For 13 crystals of two elements I ran PBE calculations in CP2K. The table shows the resulting Fermi velocity and density of states near the Fermi level. I took the crystal structures from an earlier relaxation with PBE+D3(BJ) and did not relax them again. I didn't compute the mean atomic mass. It is simply worked out from the formula.

```json
[
  {"crystal": "WGe2", "structure": "I4/mmm", "mean Fermi velocity (×10⁵ m/s)": 4.8, "mean atomic mass (u)": 109.70, "DOS within 0.2 eV of the Fermi level (states/eV per atom)": 0.3},
  {"crystal": "PdS2", "structure": "CdI2 type", "mean Fermi velocity (×10⁵ m/s)": 4.2, "mean atomic mass (u)": 56.85, "DOS within 0.2 eV of the Fermi level (states/eV per atom)": 0.3},
  {"crystal": "ZrTe2", "structure": "CdI2 type", "mean Fermi velocity (×10⁵ m/s)": 5.4, "mean atomic mass (u)": 115.47, "DOS within 0.2 eV of the Fermi level (states/eV per atom)": 0.3},
  {"crystal": "MoS2", "structure": "R-3m", "mean Fermi velocity (×10⁵ m/s)": 4.1, "mean atomic mass (u)": 53.36, "DOS within 0.2 eV of the Fermi level (states/eV per atom)": 0.3},
  {"crystal": "PtTe2", "structure": "CdI2 type", "mean Fermi velocity (×10⁵ m/s)": 5.8, "mean atomic mass (u)": 150.09, "DOS within 0.2 eV of the Fermi level (states/eV per atom)": 0.4},
  {"crystal": "WN", "structure": "I4/mmm", "mean Fermi velocity (×10⁵ m/s)": 3.8, "mean atomic mass (u)": 98.92, "DOS within 0.2 eV of the Fermi level (states/eV per atom)": 0.4},
  {"crystal": "MoN", "structure": "I4/mmm", "mean Fermi velocity (×10⁵ m/s)": 4.8, "mean atomic mass (u)": 54.98, "DOS within 0.2 eV of the Fermi level (states/eV per atom)": 0.5},
  {"crystal": "IrTe2", "structure": "CdI2 type", "mean Fermi velocity (×10⁵ m/s)": 5.8, "mean atomic mass (u)": 149.14, "DOS within 0.2 eV of the Fermi level (states/eV per atom)": 0.6},
  {"crystal": "TiN", "structure": "I4/mmm", "mean Fermi velocity (×10⁵ m/s)": 3.8, "mean atomic mass (u)": 30.94, "DOS within 0.2 eV of the Fermi level (states/eV per atom)": 0.6},
  {"crystal": "TaTe2", "structure": "R-3m", "mean Fermi velocity (×10⁵ m/s)": 5.1, "mean atomic mass (u)": 145.38, "DOS within 0.2 eV of the Fermi level (states/eV per atom)": 0.6},
  {"crystal": "WSe3", "structure": "ReO3 type", "mean Fermi velocity (×10⁵ m/s)": 6.0, "mean atomic mass (u)": 105.19, "DOS within 0.2 eV of the Fermi level (states/eV per atom)": 0.7},
  {"crystal": "VS2", "structure": "CdI2 type", "mean Fermi velocity (×10⁵ m/s)": 3.4, "mean atomic mass (u)": 38.35, "DOS within 0.2 eV of the Fermi level (states/eV per atom)": 0.7},
  {"crystal": "NbSe2", "structure": "R3m", "mean Fermi velocity (×10⁵ m/s)": 2.6, "mean atomic mass (u)": 83.62, "DOS within 0.2 eV of the Fermi level (states/eV per atom)": 0.9}
]
```

The Fermi velocity ranges from 2.6 ×10⁵ m/s for NbSe2 up to 6.0 ×10⁵ m/s for WSe3. The Fermi velocity and the mean atomic mass follow each other fairly well: a higher Fermi velocity mostly means a higher mean atomic mass, with some exceptions. I'd point to MoS2 and NbSe2 as one exception. The Fermi velocity is 4.1 ×10⁵ m/s for MoS2 and 2.6 ×10⁵ m/s for NbSe2, while the mean atomic mass is 53.36 u for MoS2 and 83.62 u for NbSe2, so the mean atomic mass of MoS2 is lower despite its higher Fermi velocity. The mean Fermi velocity is 5.5 ×10⁵ m/s among the 4 crystals that contain tellurium, against 4.2 ×10⁵ m/s among those that don't.